The table lists 13 films that contain oxygen with their mean nearest-neighbour distance and surface energy, calculated with SevenNet-0+D3(BJ) in SevenNet.

| crystal | crystal structure | film | mean nearest-neighbour distance (Å) | surface energy (J/m²) |
|---|---|---|---|---|
| Ba3In2O6(101) | I4/mmm | 12.3 Å | 2.27 | 0.8 |
| HfSnO4(010) | Cmmm | 3.4 Å | 2.05 | 2.0 |
| ZrHfO4(010) | P2_1/m | 3.6 Å | 2.02 | 1.2 |
| SnO2(0001) | P3_121 | 6.3 Å | 1.97 | 1.1 |
| Ta2O5(010) | Cmmm | 13.1 Å | 1.94 | 0.8 |
| MgO(10-10) | wurtzite | 11.4 Å | 1.93 | 1.6 |
| KBrO3(11-20) | R3m | 8.9 Å | 1.91 | 0.3 |
| InCuO2(11-20) | P6_3/mmc | 4.9 Å | 1.89 | 1.0 |
| LiNbO3(10-11) | R-3 | 4.3 Å | 1.88 | 1.0 |
| Al2O3(11-20) | R-3 | 9.6 Å | 1.82 | 2.0 |
| SiO2(110) | rutile | 11.8 Å | 1.74 | 1.6 |
| NaCO2(001) | P2_1/c | 15.6 Å | 1.53 | 1.5 |
| SiCO4(110) | C222_1 | 9.0 Å | 1.39 | 0.1 |

The mean nearest-neighbour distance does not follow the surface energy in any clear way here.